The table lists the maximum instantaneous d-shell moment, quasiparticle mass enhancement and Sommerfeld coefficient of 15 crystals that contain lead, calculated with PBEsol+DMFT in w2dynamics. Before these calculations, each structure was relaxed with r2SCAN. The calculations assume a paramagnet at 600 K. The mean atomic mass is taken from the formula, not from any calculation.

| crystal | max. instantaneous moment of a d shell (μB) | mass enhancement | Sommerfeld coefficient γ (mJ/(K²·mol of atoms)) | mean atomic mass (u) |
|---|---|---|---|---|
| RuPb2 (P4/mmm) | 1.500 | 1.2 | 4.1 | 172 |
| CoPb2 (I4/mcm) | 1.479 | 1.7 | 2.9 | 158 |
| PdPb (NiAs type) | 0.699 | 1.0 | 1.5 | 157 |
| InRu2Pb3 (Fmmm) | 1.480 | 1.2 | 2.6 | 156 |
| Co2Sn3Pb (Fmm2) | 1.412 | 1.4 | 1.9 | 114 |
| FeGePb (Ima2) | 2.328 | 4.6 | 21.6 | 112 |
| Ni3Pb (Cu3Au type) | 0.985 | 1.7 | 2.4 | 96 |
| CuPb2O3 (Immm) | 0.702 | 1.2 | 0.4 | 88 |
| NbPb2O4 (I4/mmm) | 1.409 | 1.1 | 1.3 | 82 |
| VPb2O4 (I4/mmm) | 1.594 | 2.1 | 5.1 | 76 |
| RuPbO3 (P6_3/mmc) | 2.021 | 2.0 | 3.0 | 71 |
| TiPbS3 (cubic perovskite) | 1.463 | 1.1 | 0.4 | 70 |
| NbPbO3 (cubic perovskite) | 1.490 | 1.2 | 1.2 | 70 |
| Ti2Pb2O5 (P4/mmm) | 1.240 | 1.2 | 0.8 | 66 |
| Mo3PbO8 (Immm) | 1.772 | 2.2 | 5.4 | 52 |

As a rule, the quasiparticle mass enhancement is larger where the Sommerfeld coefficient is larger. Against this, PdPb has a larger Sommerfeld coefficient than CuPb2O3 (1.5 mJ/(K²·mol of atoms) against 0.4 mJ/(K²·mol of atoms)) but a smaller quasiparticle mass enhancement (1.0 against 1.2). The largest quasiparticle mass enhancement belongs to FeGePb (4.6), the smallest quasiparticle mass enhancement to PdPb (1.0).